This table brings together 9 crystals of space group Im-3m that contain tin and reports their formation energy and band gap, which we compute with PBEsol in GPAW. The calculations play no part in the mean atomic mass, which the formula already gives.

```
crystal,formation energy (eV/atom),mean atomic mass (u),band gap (eV)
Pd3Sn7,-0.3270,115.0,0.00
Cs4Sn3PbI12,-1.1328,130.9,0.35
Cs4Sn3PbBr12,-1.3761,102.7,0.45
Cs4Sn3PbCl12,-1.5160,76.0,0.79
Cs4SnPb3I12,-1.1572,139.7,0.84
Cs4SnPb3Br12,-1.3997,111.5,1.02
Cs4SnPb3Cl12,-1.5422,84.9,1.39
Cs4Sn3PbF12,-2.4518,66.1,1.51
Cs4SnPb3F12,-2.4700,75.0,2.07
```

As a rule, the crystals with the higher formation energy show the smaller band gap. One exception involves Cs4SnPb3I12 and Cs4Sn3PbBr12. Although Cs4SnPb3I12 has the higher formation energy, with -1.1572 eV/atom against -1.3761 eV/atom, its band gap of 0.84 eV is larger than that of Cs4Sn3PbBr12, 0.45 eV. Down one group of the periodic table, with only one element changing, the band gap falls at each step: Cs4Sn3PbF12 1.51 eV, Cs4Sn3PbCl12 0.79 eV, Cs4Sn3PbBr12 0.45 eV, Cs4Sn3PbI12 0.35 eV.

As a rule, PBEsol underestimates band gaps compared with measurement.